# Band gaps for a set of crystals of space group I-4

The band gaps in the following table are calculated values. They were obtained with PBEsol in GPAW for 15 crystals of space group I-4. The structures used here come from an earlier relaxation with PBE, not with the method of the present calculations. You do not need a calculation for the mean atomic mass: it is determined by the formula alone.

| crystal | mean atomic mass (u) | band gap (eV) |
|---|---|---|
| Cu2HgSiTe4 | 108 | 0.00 |
| GaInAg2Se4 | 90 | 0.00 |
| VInCd2As4 | 86 | 0.00 |
| Cu2HgSiSe4 | 84 | 0.00 |
| Ga2CdSe4 | 81 | 1.26 |
| ZnAg2SiSe4 | 78 | 0.66 |
| GaPSe4 | 69 | 1.41 |
| Cu2HgSiS4 | 61 | 0.53 |
| AuPS4 | 59 | 0.00 |
| Hf2SiGeO8 | 49 | 4.28 |
| ZrGeSn2O8 | 44 | 1.82 |
| ScZrTiTaO8 | 41 | 2.71 |
| SrCaTiSnO6 | 39 | 2.84 |
| ScTi2TaO8 | 37 | 2.82 |
| SnSiO4 | 35 | 3.15 |

On average, the band gap is 2.94 eV for the 6 crystals that contain oxygen. For the remaining crystals it is 0.43 eV. In most cases, the crystals whose band gap is larger are those whose mean atomic mass is lower.

One exception is Ga2CdSe4, whose band gap of 1.26 eV is larger than the 0.00 eV of AuPS4, whilst its mean atomic mass, 81 u, is higher than 59 u. Hf2SiGeO8 is another exception. Its band gap of 4.28 eV is larger than the value of 2.82 eV for ScTi2TaO8, yet its mean atomic mass, 49 u, is higher than that of ScTi2TaO8 (37 u).